## Films that contain molybdenum: density of states near the Fermi level and work function

The table lists the density of states near the Fermi level and work function of 6 films that contain molybdenum, calculated with RPBE in PySCF. The geometries used here had been relaxed with PBEsol.

```
crystal         crystal structure                    film  DOS within 0.2 eV of the Fermi level (states/eV per atom)  work function (eV)
TaMo2(100)                   Fmmm                   4.8 Å                                                      1.509               3.421
In2WMoAs2(100)               C2/m                   9.3 Å                                                      0.744               3.970
W11Mo2(001)                     –  8 Å, Mo at the surface                                                      0.802               4.077
MoAs2(100)                 I4/mmm                   5.0 Å                                                      0.579               4.103
GaMoAs(100)                  I4mm                   4.9 Å                                                      0.541               4.452
WMo(010)                     Cmmm                  11.1 Å                                                      0.729               4.458
```

In most cases, a crystal with a larger work function has a lower density of states near the Fermi level. W11Mo2(001) runs against this: its work function is larger than that of In2WMoAs2(100) (4.077 eV against 3.970 eV), yet its density of states near the Fermi level is higher (0.802 states/eV per atom against 0.744 states/eV per atom). Crystals that contain arsenic, 3 in number, average 0.621 states/eV per atom in density of states near the Fermi level. The remaining ones average 1.013 states/eV per atom.